Calculated density of states near the Fermi level and formation energy for crystals of space group P4/mmm

In this example, GPAW 26.7.0 and PBEsol were used to calculate the density of states near the Fermi level and formation energy for 12 crystals of space group P4/mmm, and the results are collected in the table below. The column with the mean atomic mass is worked out from the formula and is not an output of the calculations.

| crystal | mean atomic mass (u) | DOS within 0.2 eV of the Fermi level (states/eV per atom) | formation energy (eV/atom) |
|---|---|---|---|
| TaNbIr2 | 165 | 0.77 | -0.5565 |
| Ti2Ta2NbIr5 | 151 | 0.78 | -0.6705 |
| Hf2NiRu | 129 | 0.70 | -0.5688 |
| PtGe3TeSe3 | 97 | 0.31 | -0.1467 |
| Zr2ZnPd | 89 | 0.82 | -0.4524 |
| PtW2Si5 | 88 | 0.72 | 0.1562 |
| CdCu2Ag | 87 | 0.29 | 0.0458 |
| Sc2CoSn | 67 | 0.59 | -0.4988 |
| HfNbSn2O6 | 60 | 0.34 | -2.1854 |
| Zn2Co6SeC | 58 | 1.13 | 0.4730 |
| HfV3N4 | 48 | 0.81 | -1.2432 |
| SrMg4Si3 | 34 | 0.21 | -0.2870 |

In this set of crystals, the mean atomic mass does not tell us much about the density of states near the Fermi level. The two show no clear connection. Two crystals, PtW2Si5 and CdCu2Ag, have nearly equal mean atomic mass (88 u, 87 u). Their density of states near the Fermi level, on the other hand, is clearly different: 0.72 states/eV per atom compared with 0.29 states/eV per atom.